Calculated lattice parameter a, density and band gap for crystals of space group R3m that contain lead

The table below lists the calculated lattice parameter a, density and band gap of 8 crystals of space group R3m that contain lead. All values were obtained with revTPSS in VASP.

| crystal | a (Å) | density (g/cm³) | band gap (eV) |
|---|---|---|---|
| Ge2SnPb | 4.42 | 6.398 | 0.0 |
| BePbAs2 | 4.01 | 6.462 | 0.0 |
| GePbTeS | 4.19 | 6.849 | 0.5 |
| CdPbSeS | 4.11 | 7.314 | 0.8 |
| CdPbTeSe | 4.31 | 7.748 | 0.2 |
| CdPb4Te4Se | 4.48 | 8.031 | 0.7 |
| ZrSnPb2O6 | 5.86 | 8.318 | 2.9 |
| HgPb4Te4Se | 4.51 | 8.458 | 0.5 |

Of all the entries, ZrSnPb2O6 shows the largest lattice parameter a and BePbAs2 the smallest: 5.86 Å against 4.01 Å. Crystals with a larger lattice parameter a tend, on the whole, to have a higher density as well. The trend fails for Ge2SnPb against CdPbSeS: Ge2SnPb leads in lattice parameter a (4.42 Å against 4.11 Å), but its density is lower (6.398 g/cm³ against 7.314 g/cm³). Ge2SnPb and CdPb4Te4Se have nearly the same lattice parameter a, 4.42 Å and 4.48 Å, but clearly different densities: 6.398 g/cm³ and 8.031 g/cm³.